## Crystals that contain sulfur: electronic permittivity, Young's modulus and volume per atom

Here we compare 15 crystals that contain sulfur by their electronic permittivity, Young's modulus and volume per atom. Every value comes from a PBEsol calculation in VASP.

| crystal | electronic relative permittivity | Young's modulus (GPa) | volume per atom (Å³) |
|---|---|---|---|
| Cs2RbKS6 (Cm) | 4.14 | 21.6 | 30.270 |
| CsKS3 (Cmc2_1) | 4.18 | 22.8 | 29.530 |
| Mg4Te2SeS (Pm) | 5.21 | 35.8 | 28.416 |
| HfTiSe2S2 (C2) | 7.06 | 19.1 | 27.434 |
| CsLiS (P6_3/mmc) | 4.04 | 43.0 | 26.772 |
| La2S3 (P-3m1) | 7.31 | 58.4 | 25.533 |
| Mg3Se2S (Cmc2_1) | 4.54 | 42.5 | 24.865 |
| Al2SeS (Pmn2_1) | 6.59 | 38.2 | 24.240 |
| Al2Ag2SeS3 (C2) | 6.41 | 54.1 | 21.453 |
| MgSc2S4 (spinel) | 6.61 | 66.7 | 21.171 |
| Be6Te5S (Cm) | 7.35 | 107.0 | 20.619 |
| LiInS2 (I4_1/amd) | 7.94 | 88.9 | 18.541 |
| LiInS2 (R-3m) | 6.87 | 88.5 | 18.314 |
| Mg2ZnCdS4 (R-3m) | 7.12 | 110.3 | 17.633 |
| Sr2MgSO6 (Fm-3m) | 3.79 | 251.8 | 10.596 |

The Young's modulus ranges from 19.1 GPa for HfTiSe2S2 up to 251.8 GPa for Sr2MgSO6. Sort the crystals by Young's modulus, and their volumes per atom mostly run the other way.

With a Young's modulus of 22.8 GPa, CsKS3 outranks HfTiSe2S2 at 19.1 GPa. Its volume per atom, however, comes out larger: 29.530 Å³ for CsKS3 against 27.434 Å³ for HfTiSe2S2. The 3 crystals that contain caesium have a mean Young's modulus of 29.1 GPa, while the others average 80.1 GPa.